A table of heat capacity at 300 K and maximum zone-centre phonon frequency without LO shift for crystals that contain palladium

For 9 crystals that contain palladium, the heat capacity at 300 K and maximum zone-centre phonon frequency without LO shift were calculated with LDA using VASP, and the results are given below.

| crystal | structure | isobaric heat capacity at 300 K (J/(K·mol of atoms)) | max. phonon at Γ, no LO shift (cm⁻¹) |
|---|---|---|---|
| CaPd | CsCl type | 24.92 | 167.84 |
| Pd3Pb | Cu3Au type | 24.99 | 192.97 |
| MgPd | CsCl type | 23.83 | 257.44 |
| LiPd2Sn | Heusler | 23.82 | 365.92 |
| Li2PdSb | F-43m | 23.10 | 373.64 |
| BePd | CsCl type | 21.70 | 387.34 |
| LiPd2Ge | Heusler | 23.61 | 411.30 |
| Li2AlPd | F-43m | 21.92 | 447.58 |
| Be5Pd | F-43m | 17.29 | 879.04 |

Be5Pd has the highest maximum zone-centre phonon frequency without LO shift in the table, 879.04 cm⁻¹, and CaPd has the lowest, 167.84 cm⁻¹. As a tendency, the heat capacity at 300 K decreases as the maximum zone-centre phonon frequency without LO shift increases, so crystals with a higher maximum zone-centre phonon frequency without LO shift mostly show a lower heat capacity at 300 K. Compared with CaPd, Pd3Pb has a higher maximum zone-centre phonon frequency without LO shift (192.97 cm⁻¹ against 167.84 cm⁻¹) but a higher heat capacity at 300 K (24.99 J/(K·mol of atoms) against 24.92 J/(K·mol of atoms)), which runs against the trend. The series BePd 387.34 cm⁻¹, MgPd 257.44 cm⁻¹, CaPd 167.84 cm⁻¹ differs in only one element, taken further down the same group each time, and the maximum zone-centre phonon frequency without LO shift decreases throughout.